The 6 films with (010) faces in the table below are compared by their density of states near the Fermi level, work function, surface energy and mean nearest-neighbour distance. Every entry is a calculated value, obtained with PBE as implemented in SIESTA 5.4.2.

| crystal | crystal structure | film | DOS within 0.2 eV of the Fermi level (states/eV per atom) | work function (eV) | surface energy (J/m²) | mean nearest-neighbour distance (Å) |
|---|---|---|---|---|---|---|
| NiPdGe2(010) | Pmn2_1 | 11.3 Å | 0.5 | 4.492 | 1.43 | 2.464 |
| HfTiN2(010) | Pmmn | 6.6 Å | 0.3 | 2.259 | 1.43 | 2.137 |
| YNi(010) | Pnma | 6.1 Å | 0.7 | 2.794 | 1.55 | 2.617 |
| NiSi(010) | Pnma | 8.4 Å | 0.4 | 4.626 | 1.97 | 2.279 |
| TaAl(010) | Cmmm | 6.3 Å | 0.6 | 3.853 | 2.11 | 2.802 |
| NbMo2(010) | Fmmm | 11.3 Å | 0.7 | 4.127 | 2.71 | 2.723 |

There is a general tendency for the surface energy to be higher where the mean nearest-neighbour distance is larger. The tendency does not hold everywhere. For NiPdGe2(010), the mean nearest-neighbour distance is 2.464 Å, above the 2.279 Å of NiSi(010), but the surface energy of NiPdGe2(010), 1.43 J/m², is lower than that of NiSi(010), 1.97 J/m². For the 3 members of the table that contain nickel, the mean surface energy comes to 1.65 J/m². The other crystals reach a mean of 2.08 J/m².